Crystals of space group P6_3/mmc: band gaps

This table records the band gaps calculated for 6 crystals of space group P6_3/mmc. FLEUR was used with LDA throughout. The calculations used structures previously relaxed with r2SCAN+rVV10. Unlike the other columns, the mean atomic mass followed directly from the chemical formula. Band gaps calculated with LDA are usually smaller than measured ones.

```
crystal	mean atomic mass (u)	band gap (eV)
WS2	82.7	0.96
WO2	71.9	1.03
VTe2	102.0	0.00
VSe2	69.6	0.00
VS2	38.4	0.00
MoS2	53.4	0.84
```

Splitting the table into the 3 crystals that contain vanadium and the rest gave mean band gaps of 0.00 eV and 0.94 eV. No clear relation between the band gap and the mean atomic mass was seen in this table.